For 11 crystals of two elements, the table gives the mean nearest-neighbour distance and Fermi velocity as calculated with PBE in SIESTA.

| crystal | structure | mean nearest-neighbour distance (Å) | mean Fermi velocity (×10⁵ m/s) |
|---|---|---|---|
| AgAu | P4/mmm | 2.93 | 12.599 |
| AlP | WC type | 2.57 | 11.288 |
| MnAg | CsCl type | 2.79 | 6.437 |
| AlP | NiAs type | 2.54 | 5.773 |
| WN | C2/m | 2.08 | 5.686 |
| LiAl | Fd-3m | 2.76 | 5.594 |
| CaGa | Cmcm | 2.93 | 5.176 |
| NiC | rock salt | 2.04 | 4.985 |
| HfAl | Cmcm | 2.76 | 4.946 |
| Ca2N | R-3m | 2.43 | 4.817 |
| LiZr | CsCl type | 2.91 | 3.211 |

Although WN and LiAl match closely in Fermi velocity, at 5.686 ×10⁵ m/s and 5.594 ×10⁵ m/s, their mean nearest-neighbour distance is clearly different, 2.08 Å against 2.76 Å. The Fermi velocity and the mean nearest-neighbour distance show no clear relation in this table.